Minimum direct gap, electron affinity and ionisation energy calculated for films with (001) faces

We calculated the minimum direct gap, electron affinity and ionisation energy of 9 films with (001) faces with HSE06, using VASP, and collect the results in the table below. Prior to these calculations, the crystal structures were relaxed with r2SCAN.

\begin{tabular}{lrrrrr}
\hline
crystal & crystal structure & film & minimum direct gap (eV) & electron affinity (eV) & ionisation energy (eV) \\
\hline
SiSn(001) & Pmma & 18.3 Å, H-capped & 0.699 & 3.82 & 4.521 \\
Pb3Se2S(001) & Immm & 19.2 Å & 0.779 & 4.05 & 4.827 \\
Cd3Se2S(001) & Immm & 11.8 Å & 0.551 & 4.94 & 5.493 \\
CdO(001) & rock salt & 9.4 Å & 2.382 & 4.68 & 5.710 \\
MgH2(001) & rutile & 9.0 Å & 5.073 & 1.67 & 6.180 \\
ZrTiO4(001) & C2/m & 21.7 Å & 4.313 & 3.13 & 7.256 \\
ScNbO4(001) & P2/c & 10.1 Å & 4.578 & 3.16 & 7.735 \\
TiGeO4(001) & P2\_1/c & 7.4 Å & 3.541 & 4.21 & 7.753 \\
KTcO4(001) & I4\_1/a & 9.4 Å & 4.836 & 3.92 & 8.756 \\
\hline
\end{tabular}

In general, the ionisation energy increases with the minimum direct gap, so that a larger minimum direct gap mostly goes along with a higher ionisation energy. This trend is not without exceptions. MgH2(001) has a larger minimum direct gap than TiGeO4(001) (5.073 eV against 3.541 eV), yet its ionisation energy is lower (6.180 eV against 7.753 eV). Separating the 5 crystals that contain oxygen from the rest gives mean values of the minimum direct gap of 3.930 eV and 1.776 eV, respectively. The minimum direct gap ranges from 0.551 eV for Cd3Se2S(001) to 5.073 eV for MgH2(001).